### Data on crystals that contain tellurium: electronic permittivity and density

The table below gives the electronic permittivity and density of 10 crystals that contain tellurium, calculated with r2SCAN in the unnamed code.

```
crystal       structure  electronic relative permittivity  density (g/cm³)
TaCuAg2Te4        P-42m                              7.01             6.52
Zn2CdTe3           P3m1                              7.81             5.64
Zn4Te3Se             Pm                              7.39             5.55
Zn2TeS            P-4m2                              6.72             5.06
Mg2ZnHgTe2S2       Fmm2                              6.29             4.80
MgGa2TeSe3           P1                              6.30             4.58
AlGaTeS2             Cc                              5.48             3.70
Mg4Te3Se             Pm                              4.82             3.65
NaLiTe           P4/nmm                              4.63             3.49
Ca2Mg4TeS5         C2/m                              5.26             3.09
```

At 6.52 g/cm³, the density of TaCuAg2Te4 is the highest in the table. The density of Ca2Mg4TeS5, at 3.09 g/cm³, is the lowest. Where the density is higher, the electronic permittivity is generally higher too. The tendency does not hold for TaCuAg2Te4 and Zn2CdTe3. Here the crystal with the higher density, TaCuAg2Te4 (6.52 g/cm³ against 5.64 g/cm³), has the lower electronic permittivity (7.01 against 7.81). The 4 crystals that contain zinc have a mean density of 5.26 g/cm³, against 4.17 g/cm³ for the rest.